## Gap between filled and empty levels and maximum atomic spin moment of point defects in crystals that contain silicon from calculation

I ran LDA calculations in VASP for 11 point defects in crystals that contain silicon, and the table gives the gap between filled and empty levels and maximum atomic spin moment that came out of them. All structures come from an earlier relaxation with PBEsol.

```
crystal	crystal structure	defect	gap between filled and empty levels (eV)	max. spin moment of an atom (μB)
SiGeO4	P2_1	P-doped, cell of 24 atoms	0.802	0.4
HfSiO4	P-6m2	P-doped, cell of 36 atoms	0.786	0.3
HfSi3O8	C2/m	6.25% N	0.737	0.6
ZrHfSi2O8	C2/m	Si vacancy, cell of 35 atoms	0.416	0.6
Si5GeN8	Pm	S-doped, cell of 28 atoms	0.158	0.1
Si2CO6	C2	Si vacancy, cell of 35 atoms	0.074	0.7
SiGe2	P3m1	Si vacancy (site 4 of 4), cell of 47 atoms	0.000	0.0
SiGe	Cm	Si vacancy (site 3 of 5), cell of 29 atoms	0.000	0.0
SiO2	Fddd	B-doped, cell of 36 atoms	0.000	0.2
Si7Ge5	P3m1	Ge vacancy (site 4 of 5), cell of 35 atoms	0.000	0.0
Si3Ge2	C2/m	Ge vacancy (next to 1 Ge and 3 Si), cell of 29 atoms	0.000	0.0
```

Crystals with a larger gap between filled and empty levels mostly have a larger maximum atomic spin moment as well. The tendency does not hold for P-doped HfSiO4 and the Si vacancy in Si2CO6. The gap between filled and empty levels of P-doped HfSiO4 is 0.786 eV and that of the Si vacancy in Si2CO6 is 0.074 eV, but the maximum atomic spin moment of P-doped HfSiO4, 0.3 μB, is smaller than the 0.7 μB of the Si vacancy in Si2CO6.